This table lists band gap, surface energy and ionisation energy for 9 films with (100) faces that contain selenium. All values were calculated with PBEsol in GPAW 26.7.0.

```
crystal,crystal structure,film,band gap (eV),surface energy (J/m²),ionisation energy (eV)
NaLiAl2Se4(100),C222_1,9.1 Å,1.16,0.924,4.850
ZrSe2(100),Pca2_1,13.3 Å,0.78,0.861,4.103
Cs2NbCuSe4(100),Fddd,5.7 Å,0.22,0.811,3.889
Pb2SeS(100),Pmn2_1,6.4 Å,0.51,0.508,4.511
Pb4TeSe3(100),C2/m,21.4 Å,0.45,0.488,5.102
MgCd2Se3(100),I-4m2,8.6 Å,1.71,0.388,5.903
TeSe5(100),C2,15.8 Å,0.35,0.367,5.496
ZnHgSe2(100),Pna2_1,10.7 Å,0.88,0.257,5.494
LiBiTeSe(100),Pmn2_1,4.5 Å,1.22,0.193,4.885
```

Where the surface energy is higher, the ionisation energy is usually lower. Compare MgCd2Se3(100) with LiBiTeSe(100). The surface energy of MgCd2Se3(100), 0.388 J/m², is higher than the 0.193 J/m² of LiBiTeSe(100). The ionisation energy of MgCd2Se3(100), 5.903 eV, is higher than the 4.885 eV of LiBiTeSe(100). This goes against the tendency.